**Calculated maximum zone-centre phonon frequency without LO shift, bulk modulus and mean nearest-neighbour distance of crystals of space group P6_3/mmc**

Every value in the table below is a calculated one: CP2K 2026.2 was used with LDA to obtain the maximum zone-centre phonon frequency without LO shift, bulk modulus and mean nearest-neighbour distance of 10 crystals of space group P6_3/mmc.

```
crystal,"max. phonon at Γ, no LO shift (cm⁻¹)",bulk modulus (GPa),mean nearest-neighbour distance (Å)
Si,514.69,96.78,2.329
GaCuS2,475.63,82.55,2.188
Ge,297.30,72.97,2.416
BAs,849.69,63.08,1.926
BP,995.02,75.19,1.835
MoS2,478.13,69.89,2.386
MoTe2,292.40,44.35,2.709
CsHgSb,131.61,27.37,3.174
MoSe2,355.65,52.50,2.511
BN,1398.47,138.45,1.437
```

The bulk modulus is highest for BN (138.45 GPa) and lowest for CsHgSb (27.37 GPa). As a rule, though not without exceptions, the crystals whose mean nearest-neighbour distance is larger have a lower bulk modulus. Si and BAs are an example that does not fit. Although the mean nearest-neighbour distance of Si is larger (2.329 Å, versus 1.926 Å for BAs), its bulk modulus is higher (96.78 GPa, versus 63.08 GPa). It helps to split the table in two. Of the crystals, 3 contain boron, and their mean bulk modulus is 92.24 GPa, whereas the other crystals have a mean of 63.77 GPa. In the series MoS2 69.89 GPa, MoSe2 52.50 GPa, MoTe2 44.35 GPa, only one element changes, moving down its group of the periodic table, and the bulk modulus decreases each time.